## Computed values of mean nearest-neighbour distance and band gap, films with (101) faces that contain oxygen

For 7 films with (101) faces that contain oxygen, we calculated the mean nearest-neighbour distance and band gap with LDA, using VASP. The results are collected in the following table.

| crystal | crystal structure | film | mean nearest-neighbour distance (Å) | band gap (eV) |
|---|---|---|---|---|
| YClO(101) | P4/nmm | 13.2 Å | 2.386 | 4.2 |
| Bi2SeO2(101) | I4/mmm | 7.3 Å | 2.304 | 1.7 |
| GeO2(101) | rutile | 9.6 Å | 1.831 | 1.2 |
| Ge3S2O4(101) | – | 7 Å, S at the surface | 1.938 | 1.1 |
| CuO(101) | P4_2/mmc | 7.5 Å | 1.836 | 0.0 |
| Ge3Se2O4(101) | – | 7 Å, Se at the surface | 1.967 | 0.6 |
| SiO2(101) | P4_12_12 | 8.0 Å | 1.625 | 5.4 |

SiO2(101) has the largest band gap of all entries (5.4 eV), while CuO(101) has the smallest (0.0 eV). Knowing the band gap of a crystal here does not tell you much about its mean nearest-neighbour distance.